Computed values of Fermi velocity and density of states near the Fermi level for crystals that contain silver

My calculations with LAK in VASP 6.6.1 gave the Fermi velocity and density of states near the Fermi level of the 11 crystals that contain silver shown in the table. The crystal structures used here had already been relaxed with r2SCAN. The column with the mean atomic mass only depends on the formula, so it is not a calculated result.

```
crystal      structure  mean Fermi velocity (×10⁵ m/s)  mean atomic mass (u)  DOS within 0.2 eV of the Fermi level (states/eV per atom)
GaAgRe2         P4/mmm                            4.58                137.50                                                       0.84
AgPtMo2           Pmm2                            4.52                123.71                                                       0.50
InCuAgAu         F-43m                           14.12                120.80                                                       0.25
InCuAgIr          Pmmm                            7.41                119.61                                                       0.26
Ag3Sb             Pmm2                            8.73                111.34                                                       0.28
InAg3       Cu3Au type                           13.12                109.61                                                       0.28
AgAuSeS            R3m                            4.58                103.97                                                       0.81
In2CuAg           Pmm2                            9.57                100.26                                                       0.27
Ni2AgSn          F-43m                            6.17                 85.99                                                       0.58
Cu2Ag            P-3m1                           12.00                 78.32                                                       0.27
AlCoAg    half-Heusler                            4.63                 64.59                                                       0.79
```

- As far as I can see, the Fermi velocity tends to be lower where the density of states near the Fermi level is higher, with some exceptions.
- I noticed at least one case that does not fit. With 0.28 states/eV per atom, the density of states near the Fermi level of InAg3 is higher than the 0.26 states/eV per atom of InCuAgIr, but the Fermi velocity of InAg3 is higher, at 13.12 ×10⁵ m/s against 7.41 ×10⁵ m/s.
- Averaged over the 4 crystals that contain copper, the density of states near the Fermi level is 0.26 states/eV per atom. For the remaining crystals the average is 0.58 states/eV per atom.